What follows is a table of 6 crystals that contain phosphorus. The band gap, Young's modulus and elastic constant C33 given for each were calculated in GPAW 26.7.0 with LDA.

| crystal | band gap (eV) | Young's modulus (GPa) | C33 (GPa) |
|---|---|---|---|
| B2PN (P3m1) | 0.000 | 461 | 691.99 |
| TaP (I4_1md) | 0.000 | 315 | 314.63 |
| NbP (I4_1md) | 0.000 | 296 | 283.80 |
| GaInAsP (R3m) | 0.346 | 98 | 143.03 |
| Ga2AsP (P-4m2) | 1.050 | 122 | 128.82 |
| In4SbP3 (I-42m) | 0.210 | 80 | 90.59 |

As a broad tendency, the crystals with the larger band gap are those with the lower elastic constant C33, but the tendency admits exceptions. GaInAsP is an exception: its band gap is larger than that of In4SbP3 (0.346 eV against 0.210 eV), yet its elastic constant C33 is higher, 143.03 GPa against 90.59 GPa.